Listed below are 18 crystals of space group P6_3/mmc. For each, the band gap and minimum optical phonon frequency were calculated with PBE, using VASP.

```
crystal   band gap (eV)  min. optical phonon at Γ (cm⁻¹)
CaS                2.77                            121.0
Na2MgSn            0.00                             48.3
Na2InSn            0.00                            -45.2
Pd                 0.00                             50.9
MgSn3              0.00                             21.3
NaAuTe             0.00                             12.1
K3Mo2Cl9           0.90                            -41.9
SrGa2P2            0.25                             50.0
MgGa2P2            0.00                             53.3
RbH                3.26                             55.4
AlAuS2             1.65                             36.4
SrAuAs             0.00                             48.4
Na2Pt              0.00                            -31.5
CaGa2P2            0.16                             55.6
Hf2S               0.00                             76.6
Al3Ir              0.00                            104.0
MgS2               0.95                             47.0
MoP2               0.00                             91.4
```

No clear link between the minimum optical phonon frequency and the band gap appears in these data. The minimum optical phonon frequency is almost equal for RbH (55.4 cm⁻¹) and CaGa2P2 (55.6 cm⁻¹). The band gap is 3.26 eV for RbH and 0.16 eV for CaGa2P2. Among the crystals, 4 contain sodium. Their mean minimum optical phonon frequency is -4.1 cm⁻¹, against 55.0 cm⁻¹ for the rest.

A structure with an imaginary phonon frequency is not stable in that form. In the table, such frequencies appear with a negative sign.